### Crystals that contain silver, density and formation energy from calculation

For 12 crystals that contain silver, density and formation energy were computed at the PBE level using VASP 6.6.1 and are summarized in the table.

```
crystal      structure  density (g/cm³)  formation energy (eV/atom)
Li2AgF3          P-3m1            4.742                     -2.2757
Ag3BiS3            R3c            6.282                     -0.1475
AgReO4          I4_1/a            6.625                     -1.2267
Ba2AgAuP2        P-6m2            6.687                     -0.8170
Al2Cu5Ag          Amm2            7.456                     -0.1288
MgAg3       Cu3Au type            8.018                     -0.1660
Mn2GaAg4Si        R-3m            8.074                      0.1830
AlCoAg2        Heusler            8.256                      0.1684
Zn2CuAg         P4/mmm            8.588                     -0.0617
Cd2AgAuSb2         R3m            8.624                     -0.0580
AgAuSn2          P-6m2            9.427                     -0.0878
TiTaAg2           P2/m           10.520                      0.2311
```

The density of TiTaAg2, 10.520 g/cm³, is the maximum of the set. The minimum, 4.742 g/cm³, belongs to Li2AgF3. The data show a general trend of density rising with formation energy.

Compared with AgAuSn2, Mn2GaAg4Si has a higher formation energy (0.1830 eV/atom against -0.0878 eV/atom), while its density is lower (8.074 g/cm³ against 9.427 g/cm³). Another exception concerns Ag3BiS3 and Ba2AgAuP2. Although Ag3BiS3 has the higher formation energy of the two (-0.1475 eV/atom against -0.8170 eV/atom), the density of Ag3BiS3 is lower (6.282 g/cm³ against 6.687 g/cm³).